## Arsenic vacancies, calculated outward shift of the neighbours and defect formation energy

The outward shift of the neighbours and defect formation energy below were calculated for 11 arsenic vacancies with PET-OMat-S, using UPET 0.3.1.

```
crystal	crystal structure	defect	mean outward shift of neighbours (Å)	defect formation energy (eV)
BaPd2As2	I4/mmm	As vacancy, cell of 24 atoms	0.459	0.84
GeAs	I4mm	As vacancy, cell of 31 atoms	-0.092	0.85
Al6Sb2As3P	Cm	As vacancy (site 3 of 3), cell of 35 atoms	-0.137	3.80
Al4Ga3As7	R3m	As vacancy (site 1 of 7), cell of 41 atoms	-0.208	3.54
Al4GaInAs6	C222	As vacancy (next to 2 Al, 1 Ga and 1 In), cell of 23 atoms	-0.120	2.81
CoAuAs2	P-3m1	As vacancy, cell of 35 atoms	0.111	1.08
Al4GaAs5	Imm2	As vacancy (next to 3 Al and 1 Ga), cell of 29 atoms	-0.186	3.53
Al2GaAs3	P3m1	As vacancy (next to 4 Al), cell of 23 atoms	-0.153	3.66
TaAsBr	–	As vacancy, sheet, cell of 35 atoms	-0.040	1.47
AlGaAsN	P3m1	As vacancy (next to 3 Al and 1 Ga), cell of 31 atoms	-0.132	1.01
Ga3SbAs2	P3m1	As vacancy (site 1 of 4), cell of 47 atoms	-0.167	2.77
```

The defect formation energy is mostly lower where the outward shift of the neighbours is larger. The As vacancy in Al6Sb2As3P and the As vacancy in Al4GaAs5 break the pattern. The outward shift of the neighbours of the As vacancy in Al6Sb2As3P is larger (-0.137 Å against -0.186 Å), but its defect formation energy is higher (3.80 eV against 3.53 eV).

The energies given are for neutral defects and for atoms exchanged with the pure elements.